Exercise: comparing formation energy, Young's modulus and elastic constant C12 across crystals that contain oxygen

Here are 10 crystals that contain oxygen together with their formation energy, Young's modulus and elastic constant C12. These values are calculated, not measured: the method is MACE-MPA-0, and the program is MACE.

| crystal | structure | formation energy (eV/atom) | Young's modulus (GPa) | C12 (GPa) |
|---|---|---|---|---|
| InAg5BiO6 | P312 | −0.748 | 48.1 | 57 |
| Zn2In2O5 | P6_3/mmc | −1.587 | 119.2 | 141 |
| Bi2TeO2 | I4/mmm | −1.039 | 86.9 | 79 |
| Al4CdCuO8 | F-43m | −2.490 | 178.8 | 142 |
| PbSbAsO6 | P312 | −1.517 | 122.2 | 99 |
| ScIn3O6 | P-3m1 | −2.111 | 134.5 | 160 |
| La2YScO6 | P-3m1 | −3.299 | 60.1 | 151 |
| Sr3ZnO | Pm-3m | −1.144 | 55.3 | 20 |
| BaSrTi2O6 | Fm-3m | −3.251 | 267.2 | 111 |
| Ba2HfPbO6 | Fm-3m | −2.688 | 185.2 | 84 |

As a rule, a higher formation energy tends to come with a lower elastic constant C12 in this table, though not in every case. An exception appears with Zn2In2O5 and Ba2HfPbO6. Although Zn2In2O5 has the higher formation energy (−1.587 eV/atom against −2.688 eV/atom), its elastic constant C12 of 141 GPa is higher than the 84 GPa of Ba2HfPbO6.